I calculated the band gaps of 10 crystals that contain oxygen with HSE06@PBE, using GPAW, and the values are collected in the table below. Before these calculations I had relaxed the crystal structures with PBEsol. I added the mean atomic mass for comparison, but it comes straight from the formula rather than from the calculations.

```
crystal             mean atomic mass (u)  band gap (eV)
NaLa2TaO6 (P2_1/c)                  57.8          6.181
RbKHgO2 (Cmcm)                      71.4          3.658
Y3AlO6 (R3)                         39.0          6.419
HfGeO4 (P2_1/m)                     52.5          5.771
Mg2GeSn5O8 (Pm)                     52.7          1.098
Al3GaO6 (R3)                        24.7          6.675
Zr3PbO4F6 (Fm-3m)                   47.1          4.249
CO2 (P6_322)                        14.7          7.864
TaAsO4 (Pc)                         53.3          4.138
CaAu2O4 (I4_1/a)                    71.1          3.266
```

There is a loose tendency for crystals with a higher mean atomic mass to have a smaller band gap. Compare NaLa2TaO6 with Mg2GeSn5O8. The mean atomic mass of NaLa2TaO6 is 57.8 u, that of Mg2GeSn5O8 52.7 u, but the band gap of NaLa2TaO6, 6.181 eV, is larger than that of Mg2GeSn5O8, 1.098 eV.